For 9 tellurium vacancies, the outward shift of the neighbours, defect formation energy, maximum shift of a host atom and gap between filled and empty levels were calculated with PBEsol using VASP 6.6.1. The results are given in the table below.

```
crystal     crystal structure                                                defect  mean outward shift of neighbours (Å)  defect formation energy (eV)  max. shift of a host atom (Å)  gap between filled and empty levels (eV)
Zn5HgTe6                 P3m1            Te vacancy (site 4 of 6), cell of 35 atoms                                 -0.48                           1.4                           0.77                                       0.6
Al7Te10                   R32            Te vacancy (site 1 of 5), cell of 33 atoms                                 -0.35                           2.3                           0.57                                       0.8
MgZnTe2                  P3m1  Te vacancy (next to 3 Mg and 1 Zn), cell of 35 atoms                                 -0.27                           2.9                           0.61                                       1.1
ZnCdTe2                 P-4m2                          Te vacancy, cell of 31 atoms                                 -0.12                           2.4                           0.85                                       1.3
Sb2TeSeS                    –     Te vacancy (3-fold site), sheet, cell of 19 atoms                                 -0.09                           1.1                           0.29                                       0.4
ScInSb2Te6                  –     Te vacancy (site 6 of 6), sheet, cell of 19 atoms                                 -0.09                           1.2                           0.25                                       0.0
Sb4Te5Se                    –     Te vacancy (site 1 of 3), sheet, cell of 19 atoms                                 -0.08                           1.4                           0.35                                       0.4
NaSbTe2                  R-3m                          Te vacancy, cell of 27 atoms                                 -0.07                           1.8                           0.31                                       0.6
Sc2Te2Se                    –     Te vacancy (6-fold site), sheet, cell of 34 atoms                                  0.02                           3.3                           0.07                                       0.4
```

With 1.3 eV, the Te vacancy in ZnCdTe2 showed the largest gap between filled and empty levels of all entries. At the other end, the gap between filled and empty levels of the Te vacancy in ScInSb2Te6 was 0.0 eV. In most cases, a larger gap between filled and empty levels was accompanied by a larger maximum shift of a host atom. Compared with the Te vacancy in Zn5HgTe6, the Te vacancy in Al7Te10 had a larger gap between filled and empty levels (0.8 eV against 0.6 eV) but a smaller maximum shift of a host atom (0.57 Å against 0.77 Å), contrary to the trend. For the 3 crystals that contain zinc, the gap between filled and empty levels averaged 1.0 eV. The other crystals averaged 0.4 eV. Each defect was neutral, and its energy was computed for atoms exchanged with the pure elements.